I ran WC calculations in FLEUR for 7 crystals that contain magnesium, and the table collects their minimum direct gaps. Before these calculations, the structures had been relaxed with LDA. Mean atomic masses are not from the calculations but from the formulas.

| crystal | minimum direct gap (eV) | mean atomic mass (u) |
|---|---|---|
| MgO (rock salt) | 5.011 | 20.15 |
| MgSnO3 (R-3) | 3.102 | 38.20 |
| Mg2ZnO3 (P-3m1) | 3.416 | 27.00 |
| MgSiO3 (R-3) | 6.451 | 20.08 |
| Na2Mg3Te4 (P-43m) | 2.208 | 69.92 |
| LiMgBi (half-Heusler) | 0.646 | 80.08 |
| MgZrO3 (Amm2) | 2.415 | 32.71 |

- I see a general tendency for a higher mean atomic mass to go with a smaller minimum direct gap.
- One exception is MgSnO3: its mean atomic mass is higher than that of MgZrO3 (38.20 u against 32.71 u), yet its minimum direct gap is larger (3.102 eV against 2.415 eV).
- Of all entries, MgSiO3 has the largest minimum direct gap, at 6.451 eV, and LiMgBi has the smallest, at 0.646 eV.